Calculations with LDA+SOC, run in Elk, provide the densities of states near the Fermi level of the 6 crystals that contain oxygen below. A separate method, r2SCAN, supplies the relaxed crystal structures used here. Unlike the other columns, the mean atomic mass follows directly from the formula, not from the calculations.

```
crystal,structure,mean atomic mass (u),DOS within 0.2 eV of the Fermi level (states/eV per atom)
Ba3MgO,Pm-3m,90.46,1.04
Sr3MgO,Pm-3m,60.63,0.77
Ca3MgO,Pm-3m,32.11,0.63
Sr2Ti2P2OF2,I4/mmm,42.99,0.44
Sr2Ti2As2OF2,I4/mmm,52.76,0.43
Sr2Ti2Sb2OF2,I4/mmm,63.17,0.42
```

In these crystals, the mean atomic mass does not follow the density of states near the Fermi level in any clear way. In the series Ca3MgO 0.63 states/eV per atom, Sr3MgO 0.77 states/eV per atom, Ba3MgO 1.04 states/eV per atom, one element moves down its group of the periodic table, and the density of states near the Fermi level rises at each step. Among the crystals that contain titanium, 3 in number, the density of states near the Fermi level averages 0.43 states/eV per atom. Among the rest it averages 0.81 states/eV per atom.